**Data set on point defects in crystals that contain sulfur, with density of states near the Fermi level, distance to the site's neighbours and change in volume per atom**

Listed are 14 point defects in crystals that contain sulfur with their density of states near the Fermi level, distance to the site's neighbours and change in volume per atom, as calculated in VASP 6.6.1 with r2SCAN+D3(BJ).

```
crystal      crystal structure                      defect  DOS within 0.4 eV of the Fermi level (states/eV per atom)  mean distance to neighbours (Å)  change in volume (%)
TiMoSe2S2                 P3m1  As-doped, cell of 24 atoms                                                        0.3                            2.637                 -0.78
TaMoSeS3                  P3m1  In-doped, cell of 24 atoms                                                        0.2                            2.576                  2.41
NbWSe2S2                 P-6m2                    12.5% Sb                                                        0.4                            2.886                  2.39
VS2                   P6_3/mmc  Sc-doped, cell of 24 atoms                                                        0.3                            2.486                  2.67
NbS2                 CdI2 type                    12.5% Se                                                        0.5                            2.598                  2.02
ZrHfTe2S2                   Pm                    12.5% As                                                        0.2                            2.604                 -0.26
TaW3S8                    Pmm2  In-doped, cell of 24 atoms                                                        0.4                            2.555                  4.04
HfTeS                     P3m1   P-doped, cell of 27 atoms                                                        0.1                            2.506                 -0.50
Pt4Te3Se3S2               P3m1                      25% Cl                                                        0.3                            2.683                  0.49
Nb2W2SeS7                 P3m1                    14.3% Sb                                                        0.3                            3.001                  2.85
W3MoTe6S2                   Pm                    16.7% Cl                                                        0.2                            2.684                 -2.86
NbMoSe3S                  P3m1   P-doped, cell of 24 atoms                                                        0.3                            2.431                  0.42
PtSeS                    P-3m1  Ga-doped, cell of 24 atoms                                                        0.2                            2.510                 -2.21
NbMoSeS3                  P3m1                    16.7% Cl                                                        0.5                            2.566                  0.67
```

The data gave no sign of a clear link between density of states near the Fermi level and distance to the site's neighbours. The distance to the site's neighbours ranged from 2.431 Å for P-doped NbMoSe3S to 3.001 Å for Nb2W2SeS7 with 14.3% Sb.